For 6 crystals with the rock-salt structure we calculated the lattice parameter a and density with PW91, using ABINIT 10.8.3, and the results are collected in the table below. The mean atomic mass is not a result of the calculations but follows directly from the formula.

```
crystal  mean atomic mass (u)   a (Å)  density (g/cm³)
GeS                        52  5.4373              4.3
TiN                        31  4.2479              5.4
GeSe                       76  5.6641              5.5
GeTe                      100  6.0198              6.1
ZnO                        41  4.3171              6.7
PbS                       120  5.9975              7.4
```

At one end of the range sits GeTe, whose lattice parameter a is 6.0198 Å, and at the other end sits TiN, with 4.2479 Å. The lattice parameter a tends to follow the mean atomic mass, being larger for most crystals whose mean atomic mass is higher. PbS and GeTe run against this tendency. Although the mean atomic mass of PbS is higher, 120 u as against 100 u, its lattice parameter a (5.9975 Å) is smaller than that of GeTe (6.0198 Å). Taken as a group, the 3 crystals that contain germanium average 5.7071 Å in lattice parameter a, against 4.8542 Å for all other entries. The lattice parameter a grows steadily along GeS 5.4373 Å, GeSe 5.6641 Å, GeTe 6.0198 Å, as one element is replaced by the next heavier member of its group.